The table below lists the net spin moment per atom and formation energy of 11 crystals that contain cobalt, and every value in it was calculated with PBE in CP2K.

| crystal | net moment per atom (μB) | formation energy (eV/atom) |
|---|---|---|
| Co3Pd (Cu3Au type) | 1.429 | 0.0514 |
| Cr3FeCo2O8 (R-3m) | 1.143 | −1.5859 |
| MnCoAs (P-62m) | 1.069 | −0.2421 |
| Al2Co5Pt (R-3m) | 0.923 | −0.2196 |
| TiNb2Co8Mo (P-4m2) | 0.479 | −0.1133 |
| SrCo2AsP (Pmmn) | 0.207 | −0.6728 |
| SrCo2P2 (I4/mmm) | 0.171 | −0.7899 |
| HfCoSi (half-Heusler) | 0.156 | −0.5480 |
| CoRu3Si4 (Pm) | 0.082 | −0.5027 |
| Ti3Co3SiGe2 (P-62c) | 0.067 | −0.6074 |
| CdCoTe2 (P-4m2) | 0.000 | −0.1798 |

If we sort the table by formation energy, Co3Pd comes out on top with 0.0514 eV/atom, and Cr3FeCo2O8 sits at the bottom with −1.5859 eV/atom. For these crystals, the net spin moment per atom varies without any clear link to the formation energy.